Calculated transverse speed of sound and longitudinal speed of sound for crystals that contain aluminium

Here we compare 14 crystals that contain aluminium. We calculate their transverse speed of sound and longitudinal speed of sound with MACE-MPA-0, using MACE.

```
crystal                transverse speed of sound (km/s)  longitudinal speed of sound (km/s)
ErAlAu (half-Heusler)                             1.451                                3.21
AlGa6Sb7 (Imm2)                                   2.222                                4.03
Al2In2AsP3 (Pm)                                   2.929                                5.61
LiAlS2 (P3m1)                                     3.016                                5.79
Al3As2P (P3m1)                                    3.394                                6.52
AlIn3N4 (R-3m)                                    3.630                                6.55
La2ScAlO6 (R-3)                                   3.391                                6.64
Al5InP4N2 (Pm)                                    3.672                                7.02
V3Al2MoN2 (P3m1)                                  4.030                                7.63
Al2CuO4 (spinel)                                  3.965                                7.89
BeAlGaO4 (P2_1/m)                                 4.043                                7.89
Al2CS (P-4m2)                                     4.695                                8.53
YAl6GaN8 (C2/m)                                   5.371                                9.24
Sc2AlN3 (C2/m)                                    5.793                                9.85
```

Of all entries, Sc2AlN3 shows the highest transverse speed of sound (5.793 km/s), while ErAlAu shows the lowest transverse speed of sound (1.451 km/s). The transverse speed of sound and the longitudinal speed of sound mostly go up together in this table.

Compare Al3As2P and La2ScAlO6. The transverse speed of sound of Al3As2P is higher, 3.394 km/s against 3.391 km/s, but its longitudinal speed of sound is lower: 6.52 km/s against 6.64 km/s. On average, the transverse speed of sound is 4.499 km/s for the 5 crystals that contain nitrogen and 3.234 km/s for the others.